Calculated elastic constant C12, minimum direct gap and Young's modulus for crystals that contain tellurium

Here I have collected elastic constant C12, minimum direct gap and Young's modulus for 7 crystals that contain tellurium. All values were calculated with PBEsol, using Quantum ESPRESSO 7.5.

| crystal | structure | C12 (GPa) | minimum direct gap (eV) | Young's modulus (GPa) |
|---|---|---|---|---|
| CsKTe | half-Heusler | 8.9 | 2.27 | 12.4 |
| ZnCd2HgTe4 | P-4m2 | 25.4 | 0.28 | 42.0 |
| Li5GaTeN2 | P4/mmm | 14.3 | 0.52 | 58.0 |
| B2Te5 | I4/m | −4.9 | 0.89 | 58.0 |
| SrMgTe2 | R-3m | 26.8 | 2.05 | 58.9 |
| AuIrTe2 | R-3m | 48.9 | 1.10 | 65.7 |
| ZrRuTe | half-Heusler | 109.3 | 1.13 | 176.3 |

On the whole, the elastic constant C12 rises with the Young's modulus: where the Young's modulus is higher, the elastic constant C12 is mostly higher too. Compare B2Te5 and ZnCd2HgTe4: Young's modulus 58.0 GPa and 42.0 GPa, elastic constant C12 −4.9 GPa and 25.4 GPa. Here the crystal with the higher Young's modulus has the lower elastic constant C12, against the trend.